## Band gap and electron affinity of films that contain sulfur

The table lists the band gap and electron affinity of 6 films that contain sulfur. All values were calculated with PBEsol in VASP 6.6.1.

```
crystal           crystal structure    film  band gap (eV)  electron affinity (eV)
MgZn3CdS5(11-20)                R3m   5.8 Å           2.48                     3.6
LiAlS2(11-20)                   R3m   7.5 Å           2.50                     3.6
MgPbSeS(11-20)                P-6m2   7.9 Å           1.62                     3.6
MgZnCd2S4(010)                   Cm   8.0 Å           2.34                     3.9
Ge4Te2SeS(010)                   Cm  10.0 Å           0.59                     4.2
CdPbS2(100)                  Pmn2_1   5.8 Å           0.75                     4.3
```

Crystals with a larger electron affinity mostly have a smaller band gap. The tendency does not hold for MgZnCd2S4(010) and MgPbSeS(11-20). The electron affinity of MgZnCd2S4(010) is larger (3.9 eV, against 3.6 eV for MgPbSeS(11-20)). Its band gap is larger (2.34 eV, against 1.62 eV). The mean electron affinity is 3.7 eV for the crystals that contain magnesium. There are 3 of them. The mean for all other crystals is 4.0 eV.